**Mean nearest-neighbour distance and formation energy for a set of crystals that contain bromine**

Calculations with MACE-MPA-0+D3(BJ) in MACE 0.3.16 give the mean nearest-neighbour distance and formation energy for each of the 13 crystals that contain bromine in the table.

```
crystal	structure	mean nearest-neighbour distance (Å)	formation energy (eV/atom)
CaMgPBr	R3m	2.715	-1.42
Nb2SeS3Br4	Cm	2.426	-1.04
ZrHfBr6Cl2	P1	2.500	-1.80
CdBiS2Br	C2/m	2.661	-0.76
MgZnBr4	P2/m	2.640	-1.45
SrPbBr4	P4/nmm	2.987	-1.67
ScVAs2Br2	Pm	2.516	-0.80
NbSeSBr2	C2/m	2.458	-1.00
Sb4AsTe4Br	Cm	2.924	-0.17
SiPbBr6	C2	2.501	-0.98
Be4I5Br3	P1	2.287	-1.00
LiBiBr2Cl2	Cmmm	2.681	-1.36
CsPbBr2Cl	P4/mmm	3.142	-1.61
```

No clear connection between the mean nearest-neighbour distance and the formation energy can be read from this table. A mean formation energy of -1.59 eV/atom is found for the 3 crystals that contain chlorine, against -1.03 eV/atom for the remaining ones.